Below are 9 point defects in crystals that contain selenium with their gap between filled and empty levels and maximum atomic spin moment. All values were calculated in the unnamed code at the HSE06 level.

| crystal | crystal structure | defect | gap between filled and empty levels (eV) | max. spin moment of an atom (μB) |
|---|---|---|---|---|
| BaAl2Se2S2 | Cccm | Li interstitial, cell of 43 atoms | 0.621 | 0.1 |
| Ga2TeSe2 | I4_1md | Ge-doped, cell of 40 atoms | 0.677 | 0.2 |
| BeAg2SnSe4 | I-4 | Bi-doped, cell of 32 atoms | 0.624 | 0.2 |
| MgCu2SiSe4 | Pmn2_1 | Cl-doped, cell of 32 atoms | 1.182 | 0.3 |
| Sr5TeSe4 | I4/m | Sb-doped, cell of 40 atoms | 0.878 | 0.5 |
| Cu2ZnSnSe4 | I-42m | Re-doped, cell of 40 atoms | 0.664 | 0.6 |
| GaCuSe2 | I-42d | Cr-doped, cell of 32 atoms | 0.668 | 4.1 |
| MgSe | zinc blende | far pair of Mn dopants, cell of 54 atoms | 3.266 | 4.6 |
| CdSe | wurtzite | Mn-doped, cell of 36 atoms | 1.518 | 4.6 |

Range of gap between filled and empty levels: from 0.621 eV for the Li interstitial in BaAl2Se2S2 up to 3.266 eV for MgSe (far pair of Mn dopants). In crystals whose maximum atomic spin moment is larger, the gap between filled and empty levels is mostly larger. The trend fails for Cr-doped GaCuSe2 and Cl-doped MgCu2SiSe4. Although the maximum atomic spin moment of Cr-doped GaCuSe2 is larger (4.1 μB, against 0.3 μB), its gap between filled and empty levels is smaller, at 0.668 eV against 1.182 eV.